## Crystals of space group Cm: Poisson's ratio, estimated Vickers hardness, mean nearest-neighbour distance and longitudinal speed of sound

These 14 crystals of space group Cm are listed with their Poisson's ratio, estimated Vickers hardness, mean nearest-neighbour distance and longitudinal speed of sound, which we calculated with PET-MAD-S 1.6 in UPET 0.3.1.

| crystal | Poisson's ratio | estimated Vickers hardness (GPa) | mean nearest-neighbour distance (Å) | longitudinal speed of sound (km/s) |
|---|---|---|---|---|
| In6Sb5As | 0.2975 | 3.19 | 2.77 | 3.61 |
| Al2In4SbP5 | 0.2885 | 4.74 | 2.49 | 4.94 |
| AlIn4BAs5P | 0.2852 | 4.95 | 2.41 | 4.59 |
| AlGaIn4As6 | 0.2836 | 4.50 | 2.56 | 4.33 |
| Al3Ga2InP2N4 | 0.2743 | 10.71 | 2.02 | 7.23 |
| Ga3In3Sb2As4 | 0.2721 | 4.29 | 2.55 | 4.07 |
| AlGaInSb3 | 0.2700 | 3.85 | 2.69 | 3.97 |
| Al4Ga2Sb5As | 0.2636 | 4.46 | 2.60 | 4.49 |
| Si2Ge2SnC | 0.2613 | 7.90 | 2.14 | 5.74 |
| Si4Ge5Sn2C | 0.2604 | 6.58 | 2.31 | 5.35 |
| Al5SbAs3P | 0.2534 | 5.81 | 2.45 | 5.69 |
| Si3Ge7 | 0.2461 | 6.55 | 2.41 | 5.36 |
| Ga5BP6 | 0.2201 | 9.20 | 2.19 | 6.46 |
| Al3GaB2P6 | 0.2184 | 10.23 | 2.15 | 8.10 |

Mean nearest-neighbour distance and estimated Vickers hardness roughly move against each other: where the mean nearest-neighbour distance is larger, the estimated Vickers hardness is mostly lower. AlGaIn4As6 breaks this: its mean nearest-neighbour distance is larger than that of Ga3In3Sb2As4, 2.56 Å against 2.55 Å, yet its estimated Vickers hardness is higher, 4.50 GPa against 4.29 GPa.